# Point defects in crystals that contain oxygen: gap between filled and empty levels and maximum atomic spin moment

This table lists the gap between filled and empty levels and maximum atomic spin moment of 8 point defects in crystals that contain oxygen. The values were calculated with r2SCAN+D3(BJ) in the unnamed plane-wave code. A relaxation with r2SCAN was done first. The calculations here use the resulting structures.

| crystal | crystal structure | defect | gap between filled and empty levels (eV) | max. spin moment of an atom (μB) |
|---|---|---|---|---|
| Sr3As2O8 | R-3m | Sn-doped, cell of 26 atoms | 0.0 | 0.305 |
| MgZn5O6 | Cm | Ag-doped, cell of 36 atoms | 0.0 | 0.264 |
| ThGeO4 | I4_1/amd | La-doped, cell of 36 atoms | 0.0 | 0.084 |
| Ba2CaMoO6 | I4/m | La-doped, cell of 30 atoms | 0.0 | 0.370 |
| LuVO4 | I4_1/amd | Lu vacancy, cell of 35 atoms | 0.0 | 0.363 |
| HfTi2VO8 | Pm | Hf-on-Ti antisite (site 2 of 2), cell of 24 atoms | 0.6 | 0.794 |
| K6Si2O7 | P2_1/c | N-doped, cell of 30 atoms | 1.4 | 0.522 |
| Hf2TiVO8 | Cm | Hf vacancy (site 1 of 2), cell of 35 atoms | 1.9 | 0.714 |

The table spans values of the maximum atomic spin moment from 0.084 μB to 0.794 μB. The top value is found for the Hf-on-Ti antisite in HfTi2VO8. The bottom value is found for La-doped ThGeO4. The columns for maximum atomic spin moment and gap between filled and empty levels show a trend. The gap between filled and empty levels mostly increases as the maximum atomic spin moment increases.

The trend does not hold for the Hf-on-Ti antisite in HfTi2VO8 and N-doped K6Si2O7. The Hf-on-Ti antisite in HfTi2VO8 has a maximum atomic spin moment of 0.794 μB, while N-doped K6Si2O7 has 0.522 μB. However, the Hf-on-Ti antisite in HfTi2VO8 has a gap between filled and empty levels of 0.6 eV, which is smaller than the 1.4 eV of N-doped K6Si2O7. The mean maximum atomic spin moment differs between two groups. It is 0.624 μB for the 3 crystals that contain vanadium. It is 0.309 μB for the others.